**Crystals that contain cadmium, computed elastic constant C44 and elastic constant C13**

The table lists elastic constant C44 and elastic constant C13 for 9 crystals that contain cadmium, calculated with PBE+D3(BJ) in CP2K 2026.2.

| crystal | C44 (GPa) | C13 (GPa) |
|---|---|---|
| Cd3TeSe2 (P-3m1) | 35 | 46.7 |
| CdS (wurtzite) | 13 | 43.0 |
| CdSnSbP (R3m) | 11 | 20.4 |
| Cd2AsCl (P3m1) | 5 | 18.1 |
| Cd2PCl (R3m) | 5 | 16.6 |
| Cd2SbCl (R3m) | 5 | 15.5 |
| Cd2AsCl (R3m) | 5 | 15.4 |
| Cd2BiCl (R3m) | 2 | 12.1 |
| CdGeCl6 (R3) | 5 | 4.9 |

Elastic constant C13 ranges from 4.9 GPa for CdGeCl6 to 46.7 GPa for Cd3TeSe2. A higher elastic constant C44 generally goes with a higher elastic constant C13, though not in every case. An exception: CdGeCl6 has a higher elastic constant C44 than Cd2BiCl (5 GPa, 2 GPa), while its elastic constant C13 of 4.9 GPa is lower than the 12.1 GPa of Cd2BiCl. The series Cd2PCl 16.6 GPa, Cd2AsCl (R3m) 15.4 GPa, Cd2SbCl 15.5 GPa, Cd2BiCl 12.1 GPa shows no steady trend in elastic constant C13.